The numbers below are calculated, not measured. They give band gaps for 13 crystals that contain nitrogen, from PBE runs in CP2K 2026.2. The structures were relaxed first, with PBEsol. These calculations used them as they were. The mean atomic mass column comes straight from the formula, not from the calculations.

```
crystal     structure  band gap (eV)  mean atomic mass (u)
Al6GaN7           R3m           2.85                 23.55
ZrSi2N4           R3m           2.17                 29.06
ZrSi2N4        P2_1/m           1.88                 29.06
Al2GaInN4      P4/mmm           1.13                 36.82
YSc2In2N5        Immm           1.08                 47.85
Sc2InN3        P4/mmm           0.26                 41.13
MgGeN2           P3m1           0.15                 31.24
TaNbCN           Pmm2           0.00                 74.97
TiNbN2         P4/mmm           0.00                 42.20
Zr2HfN3        I4/mmm           0.00                 67.16
HfNb2V3N6        P3m1           0.00                 50.10
Zr3CN             R3m           0.00                 59.94
Al2Ga4P3N3         Cm           0.00                 38.98
```

There is a rough inverse trend. A higher mean atomic mass mostly comes with a smaller band gap. It doesn't hold for every pair. YSc2In2N5 has a mean atomic mass of 47.85 u and Al2Ga4P3N3 one of 38.98 u. Still, the band gap of YSc2In2N5 (1.08 eV) is larger than that of Al2Ga4P3N3 (0.00 eV). Of these crystals, 3 contain niobium. Their mean band gap is 0.00 eV, against 0.95 eV for the rest.

Measured band gaps are usually larger than those from PBE.